Calculated quantities: mean nearest-neighbour distance, formation energy and density. Set: 6 crystals of space group P-6m2. Method: rVV10. Program: unnamed code.

| crystal | mean nearest-neighbour distance (Å) | formation energy (eV/atom) | density (g/cm³) |
|---|---|---|---|
| NbWMo2Te8 | 2.78 | -0.17 | 7.644 |
| MgSnSe2 | 2.66 | -0.63 | 3.787 |
| MgGeSe2 | 2.59 | -0.52 | 3.531 |
| NiBN2 | 1.65 | 0.27 | 3.469 |
| MgPbSe2 | 2.68 | -0.64 | 4.803 |
| NbW2MoSe8 | 2.59 | -0.57 | 7.569 |

The data show a tendency for a higher density to go with a larger mean nearest-neighbour distance. NbW2MoSe8 and MgSnSe2 deviate from this tendency. NbW2MoSe8 has the higher density of the two (7.569 g/cm³ against 3.787 g/cm³), yet its mean nearest-neighbour distance is smaller than that of MgSnSe2 (2.59 Å against 2.66 Å). The highest density in the table belongs to NbWMo2Te8 (7.644 g/cm³), the lowest to NiBN2 (3.469 g/cm³). Of the crystals in the table, 3 contain magnesium. Their mean density is 4.040 g/cm³, compared with 6.227 g/cm³ for the others.